Below are 12 crystals of space group Cmcm with their density and volume per atom. We computed them with PET-OMat-S, using UPET 0.3.1. The mean atomic mass is not a calculated result. It follows from the formula.

```
crystal   density (g/cm³)  volume per atom (Å³)  mean atomic mass (u)
CaBi2                8.01                 31.64                152.68
NaHg                 6.99                 26.56                111.79
LaCrGe2              6.43                 21.70                 84.04
Au2SiP2              8.03                 20.02                 96.79
AgAu2               15.54                 17.87                167.27
LaFe2AsN             7.67                 14.71                 67.91
SrNiO2               5.18                 14.29                 44.58
NaBF4                2.41                 12.62                 18.30
NaFeF3               3.64                 12.40                 27.17
AlFeCo2              7.20                 11.57                 50.17
Ni                   8.60                 11.33                 58.69
NiC                  7.11                  8.26                 35.35
```

In density, NaBF4 sits at the bottom with 2.41 g/cm³. AgAu2 sits at the top with 15.54 g/cm³. In most cases, the crystal with the higher density also has the higher mean atomic mass.

Not all crystals follow this. Ni has a higher density than NaHg, 8.60 g/cm³ against 6.99 g/cm³. Its mean atomic mass, 58.69 u, is still lower than the 111.79 u of NaHg. NaHg has heavier atoms but is less dense than Ni. The reason is that its atoms take up more room: 26.56 Å³ per atom against 11.33 Å³. Density is mean atomic mass over volume per atom. Crystals that contain sodium (3 of them) average 4.35 g/cm³ in density, the rest 8.20 g/cm³. NaHg and NiC have nearly the same density (6.99 g/cm³ and 7.11 g/cm³). Their mean atomic mass differs clearly: 111.79 u against 35.35 u.